Calculated with PET-MAD-S 1.6 in UPET, the formation energy, elastic constant C33, maximum zone-centre phonon frequency without LO shift and mean nearest-neighbour distance of 6 crystals of three elements are collected in the table below.

```
crystal,structure,formation energy (eV/atom),C33 (GPa),"max. phonon at Γ, no LO shift (cm⁻¹)",mean nearest-neighbour distance (Å)
BeHgS2,P3m1,-0.60,182.80,599,2.204
LaGaRu,P4/nmm,-0.60,39.96,220,2.702
GaIr2Sb,P-6m2,-0.24,383.41,189,2.609
CsLaTe2,R-3m,-1.81,39.45,123,3.402
Cd2AsCl,R3m,-0.53,39.61,226,2.603
HfSi4C5,R3m,-0.22,469.94,897,1.911
```

Crystals with a higher elastic constant C33 mostly have a higher formation energy as well. With an elastic constant C33 of 182.80 GPa, BeHgS2 exceeds Cd2AsCl (39.61 GPa) in this respect, yet the formation energy of BeHgS2, -0.60 eV/atom, is lower than that of Cd2AsCl, -0.53 eV/atom.

Among these crystals, HfSi4C5 has the highest formation energy, at -0.22 eV/atom, while CsLaTe2 has the lowest, at -1.81 eV/atom. Consider LaGaRu and CsLaTe2: the elastic constants C33 are nearly equal, 39.96 GPa and 39.45 GPa, but the formation energies are -0.60 eV/atom and -1.81 eV/atom.